Point defects in crystals that contain zinc and their calculated maximum gap near the Fermi level and outward shift of the neighbours

For 16 point defects in crystals that contain zinc we calculated the maximum gap near the Fermi level and outward shift of the neighbours with PBEsol in GPAW 26.7.0, and the table collects the results.

| crystal | crystal structure | defect | max. gap near the Fermi level (eV) | mean outward shift of neighbours (Å) |
|---|---|---|---|---|
| ZnWO4 | P2/c | W vacancy, cell of 23 atoms | 2.373 | 0.188 |
| K3ZnH5 | I4/mcm | Zn vacancy, cell of 35 atoms | 2.263 | -0.643 |
| ZnS | P6_3mc | S vacancy (site 1 of 3), cell of 35 atoms | 2.019 | -0.282 |
| Zn3BeSeS3 | P3m1 | Se-on-S antisite (site 2 of 3), cell of 32 atoms | 1.979 | 0.079 |
| Ba2ZnMoO6 | Fm-3m | Zn-on-Mo antisite, cell of 40 atoms | 1.963 | 0.136 |
| Zn6SeS5 | P3m1 | Zn vacancy (site 1 of 6), cell of 35 atoms | 1.711 | -0.068 |
| Zn3SeS2 | P3m1 | Zn vacancy (site 2 of 6), cell of 35 atoms | 1.591 | -0.046 |
| Zn2SeS | P3m1 | Se vacancy (site 2 of 3), cell of 35 atoms | 1.494 | -0.330 |
| MgZn2O3 | C2/m | O vacancy (site 2 of 4), cell of 23 atoms | 1.220 | -0.054 |
| MgZn2TeSe2 | Cmc2_1 | Te vacancy, cell of 23 atoms | 1.215 | -0.086 |
| Zn2GaCuS4 | I-42m | S vacancy, cell of 31 atoms | 1.214 | -0.082 |
| ZnTe | I-4m2 | Zn vacancy, +1.6% biaxial strain in the (001) plane, cell of 31 atoms | 1.161 | -0.176 |
| ZnSiN2 | R3m | N vacancy (next to 1 Si), cell of 27 atoms | 1.133 | -0.005 |
| ZnCdTe2 | P-4m2 | Zn vacancy, cell of 31 atoms | 0.944 | -0.190 |
| Na2MgZnAs2 | P-4m2 | Na vacancy, −2% biaxial strain in the (001) plane, cell of 23 atoms | 0.627 | -0.049 |
| Zn6TeSeS4 | P3m1 | S vacancy (site 2 of 4), cell of 35 atoms | 0.249 | -0.063 |

The outward shift of the neighbours spans from -0.643 Å for the Zn vacancy in K3ZnH5 up to 0.188 Å for the W vacancy in ZnWO4. Sorting by outward shift of the neighbours tells you little about the maximum gap near the Fermi level. The two don't follow each other in any obvious way in this set. Averaged over the 3 crystals that contain oxygen, the outward shift of the neighbours is 0.090 Å. Over the remaining crystals it is -0.149 Å.